The numbers below are calculated, not measured. They give maximum atomic spin moment, degree of spin polarisation near the Fermi level and density of states near the Fermi level for 17 crystals of two elements, from WC runs in FLEUR MaX-R8.1. I didn't relax the structures with the method used here. They had been relaxed with PBE beforehand.

```
crystal,structure,max. spin moment of an atom (μB),degree of spin polarisation (%),DOS within 0.2 eV of the Fermi level (states/eV per atom)
MnO,rock salt,4.25,42,0.47
FeBr2,rutile,3.34,100,1.41
CrPb,NiAs type,3.15,14,0.84
FeNi,CsCl type,2.81,79,1.62
Fe3Co5,Pmm2,2.74,65,0.89
Fe2Ni3,I4/mmm,2.64,48,0.74
Fe3Ni,Cu3Au type,2.53,42,1.32
ErAl2,cubic Laves,2.44,90,5.27
CoAg,R-3m,1.86,72,1.06
CoAg,CsCl type,1.77,73,1.26
FeGe,C2/m,1.75,29,0.65
CoH,rock salt,1.22,56,0.64
Mg7Ti,Fm-3m,1.18,42,0.60
Ni3Pt5,Cmm2,0.89,49,1.61
Ni7Pt,Fm-3m,0.79,76,1.64
Ni5Pt,Cmmm,0.71,74,1.65
Mn3Pt,Cu3Au type,0.65,16,1.21
```

In this set, density of states near the Fermi level and maximum atomic spin moment look unrelated. The largest maximum atomic spin moment in the table belongs to MnO (4.25 μB). The smallest belongs to Mn3Pt (0.65 μB). I split the table. The 4 crystals that contain platinum average 0.76 μB in maximum atomic spin moment. The remaining ones average 2.44 μB.